For 12 crystals with the antifluorite structure, the table gives the bulk modulus, transverse speed of sound and density as calculated with PBE using GPAW 26.7.0. No calculation is needed for the mean atomic mass, which the formula fixes.

```
crystal,mean atomic mass (u),bulk modulus (GPa),transverse speed of sound (km/s),density (g/cm³)
Cd2Pt,139.97,81,1.20,10.4
Ga2Au,112.14,72,1.36,9.3
Ga2Pt,111.51,112,1.47,10.2
Rb2Te,99.51,11,1.33,3.1
Al2Pd,53.46,110,2.56,5.1
Ca2Ge,50.93,35,2.96,2.7
Co2P,49.61,224,3.96,7.2
Mg2Ge,40.41,50,3.70,3.0
Al2Cu,39.17,95,3.66,4.0
K2S,36.75,19,2.35,1.8
Ca2Si,36.08,37,3.57,1.9
Mg2Si,25.56,55,4.81,2.0
```

Of the crystals listed, Mg2Si has the highest transverse speed of sound, at 4.81 km/s, and Cd2Pt the lowest, at 1.20 km/s. The transverse speed of sound mostly falls as the mean atomic mass rises across the table. Compared with K2S, Co2P has the higher mean atomic mass (49.61 u against 36.75 u) and still the higher transverse speed of sound (3.96 km/s against 2.35 km/s).